The table below lists the bulk modulus and volume per atom of 9 crystals that contain sulfur, calculated with PBEsol in VASP 6.6.1.

```json
[
  {"crystal": "Li3CrS4", "structure": "P-43m", "bulk modulus (GPa)": 12.51, "volume per atom (Å³)": 24.99},
  {"crystal": "SiPbS4", "structure": "I-4", "bulk modulus (GPa)": 15.69, "volume per atom (Å³)": 25.42},
  {"crystal": "K2Li2TeS", "structure": "Imma", "bulk modulus (GPa)": 22.00, "volume per atom (Å³)": 25.38},
  {"crystal": "Cd2Hg2Te3S", "structure": "Pm", "bulk modulus (GPa)": 44.75, "volume per atom (Å³)": 31.93},
  {"crystal": "GeSnS2", "structure": "Cm", "bulk modulus (GPa)": 49.45, "volume per atom (Å³)": 21.43},
  {"crystal": "Na3Lu2YS6", "structure": "C2/m", "bulk modulus (GPa)": 50.58, "volume per atom (Å³)": 21.47},
  {"crystal": "MoTeS", "structure": "F-43m", "bulk modulus (GPa)": 62.50, "volume per atom (Å³)": 21.74},
  {"crystal": "MgZn3CdS5", "structure": "R3m", "bulk modulus (GPa)": 69.41, "volume per atom (Å³)": 20.94},
  {"crystal": "Be2CdS3", "structure": "I-4m2", "bulk modulus (GPa)": 82.73, "volume per atom (Å³)": 17.23}
]
```

The largest volume per atom in the table belongs to Cd2Hg2Te3S (31.93 Å³), the smallest to Be2CdS3 (17.23 Å³). For most pairs of crystals, the one with the higher bulk modulus has the smaller volume per atom. One counterexample is Cd2Hg2Te3S, whose bulk modulus of 44.75 GPa is higher than that of Li3CrS4 (12.51 GPa). Its volume per atom of 31.93 Å³ is nevertheless larger than the 24.99 Å³ found for Li3CrS4.

These calculations leave open whether every crystal listed can be made, and several exist only on paper.